**Calculated mean nearest-neighbour distance and surface energy of films with (010) faces**

I calculated the mean nearest-neighbour distance and surface energy of 6 films with (010) faces with SevenNet-l3i5, using SevenNet 0.13.0, and put the results in the table below.

| crystal | crystal structure | film | mean nearest-neighbour distance (Å) | surface energy (J/m²) |
|---|---|---|---|---|
| Pt3Te4Se2(010) | Cm | 7.9 Å | 2.564 | 0.571 |
| TiSi(010) | Cmmm | 10.3 Å | 2.636 | 1.239 |
| CoNiSiGe(010) | P2_1/m | 9.7 Å | 2.272 | 1.439 |
| WP2(010) | Cmc2_1 | 5.5 Å | 2.316 | 0.611 |
| TaNbB2(010) | Amm2 | 4.9 Å | 2.145 | 3.679 |
| NiPdSi2(010) | Pmn2_1 | 5.4 Å | 2.353 | 1.364 |

The mean nearest-neighbour distance ranges from 2.145 Å for TaNbB2(010) up to 2.636 Å for TiSi(010). In general, the mean nearest-neighbour distance goes down as the surface energy goes up. Where the surface energy is higher, the mean nearest-neighbour distance tends to be smaller. It doesn't hold for every pair. For TiSi(010) I get a surface energy of 1.239 J/m² and a mean nearest-neighbour distance of 2.636 Å, for Pt3Te4Se2(010) a surface energy of 0.571 J/m² and a mean nearest-neighbour distance of 2.564 Å, so TiSi(010) has the higher surface energy but its mean nearest-neighbour distance is larger.